**Results for crystals that contain silicon: density of states near the Fermi level and Fermi velocity**

Here are 10 crystals that contain silicon with their density of states near the Fermi level and Fermi velocity, calculated with HSE06 using VASP. For the geometries, I used structures relaxed with r2SCAN. The mean atomic mass in the table is not a calculated result. It follows directly from the formula.

| crystal | mean atomic mass (u) | DOS within 0.2 eV of the Fermi level (states/eV per atom) | mean Fermi velocity (×10⁵ m/s) |
|---|---|---|---|
| CuSi (CsCl type) | 45.8 | 0.310 | 14.388 |
| NbSi (Cmcm) | 60.5 | 0.409 | 6.701 |
| PdSi2 (fluorite) | 54.2 | 0.237 | 9.759 |
| NbSi2 (I4/mmm) | 49.7 | 0.237 | 8.796 |
| SiGe (NiAs type) | 50.4 | 0.294 | 13.678 |
| Si3Sn (Fm-3m) | 50.7 | 0.558 | 12.100 |
| NiIrSi2 (Pmm2) | 76.8 | 0.193 | 8.001 |
| BaSi2 (CdI2 type) | 64.5 | 0.208 | 6.745 |
| ZrSi (Cmcm) | 59.7 | 0.195 | 6.269 |
| NiPdSi2 (Pmm2) | 55.3 | 0.207 | 8.599 |

Of all the crystals here, CuSi has the highest Fermi velocity (14.388 ×10⁵ m/s) and ZrSi the lowest (6.269 ×10⁵ m/s). Where the Fermi velocity is higher, the mean atomic mass tends to be lower. NiIrSi2 and ZrSi go the other way. The Fermi velocity is 8.001 ×10⁵ m/s for NiIrSi2 and 6.269 ×10⁵ m/s for ZrSi, so higher for NiIrSi2, but the mean atomic mass of NiIrSi2 is higher, 76.8 u against 59.7 u.